### Crystals of space group P4_2/mnm that contain selenium: lattice parameter a, density and band gap

For 6 crystals of space group P4_2/mnm that contain selenium, the lattice parameter a, density and band gap were calculated with r2SCAN, using VASP. The results are given in the following table. Values of the mean atomic mass were taken from the chemical formula and did not come from the calculations.

| crystal | a (Å) | density (g/cm³) | band gap (eV) | mean atomic mass (u) |
|---|---|---|---|---|
| BeSe | 6.27 | 4.05 | 3.34 | 43.99 |
| MgSe | 7.15 | 3.14 | 3.29 | 51.64 |
| TiSe2 | 6.18 | 5.00 | 0.00 | 68.60 |
| ZnSe | 6.89 | 5.01 | 2.00 | 72.18 |
| Fe2TeSe6 | 6.01 | 5.65 | 0.00 | 79.24 |
| WSe2 | 6.15 | 8.82 | 0.00 | 113.93 |

On the whole, the band gap decreased as the mean atomic mass increased, so that crystals with a higher mean atomic mass mostly had a smaller band gap. A comparison of ZnSe and TiSe2 gave a contrary result: ZnSe had a higher mean atomic mass (72.18 u, against 68.60 u for TiSe2), but its band gap was larger (2.00 eV, against 0.00 eV).